The table below lists the calculated substitution energy, distance to the site's neighbours and change in volume per atom of 9 gadolinium-doped crystals, obtained with PBEsol in the unnamed plane-wave code.

```
crystal,crystal structure,defect,substitution energy (eV),mean distance to neighbours (Å),change in volume (%)
Ta,bcc,"Gd-doped, cell of 32 atoms",1.71,2.9210,1.166
Rh,fcc,"Gd-doped, cell of 27 atoms",-0.43,2.7301,2.519
WSi2,I4/mmm,"Gd-doped, cell of 27 atoms",2.41,2.7168,3.787
CaF2,fluorite,"Gd-doped, cell of 24 atoms",2.01,2.3787,2.782
MoN,P6_3/mmc,"Gd-doped, cell of 32 atoms",-0.99,2.3121,2.272
HfO2,P4_2/nmc,"Gd-doped, cell of 24 atoms",2.42,2.2899,2.242
TiN,rock salt,"Gd-doped, cell of 32 atoms",2.02,2.2399,3.500
BaTiO3,Amm2,"Gd-doped, cell of 40 atoms",2.44,2.1967,4.568
SrTiO3,I4/mcm,"Gd-doped, cell of 40 atoms",3.33,2.1513,3.888
```

In this set the distance to the site's neighbours and the substitution energy pull in opposite directions: where the distance to the site's neighbours is larger, the substitution energy is mostly lower. Not every crystal follows this pattern. Compare Gd-doped Ta and Gd-doped MoN, whose distance to the site's neighbours values are 2.9210 Å and 2.3121 Å, respectively. Although the distance to the site's neighbours of Gd-doped Ta is larger, its substitution energy (1.71 eV) is higher than that of Gd-doped MoN (−0.99 eV). Taken as a group, the 3 crystals that contain oxygen show a mean substitution energy of 2.73 eV. For the remaining crystals the mean is 1.12 eV.

Defect energies are given for neutral defects, with atoms exchanged with the pure elements.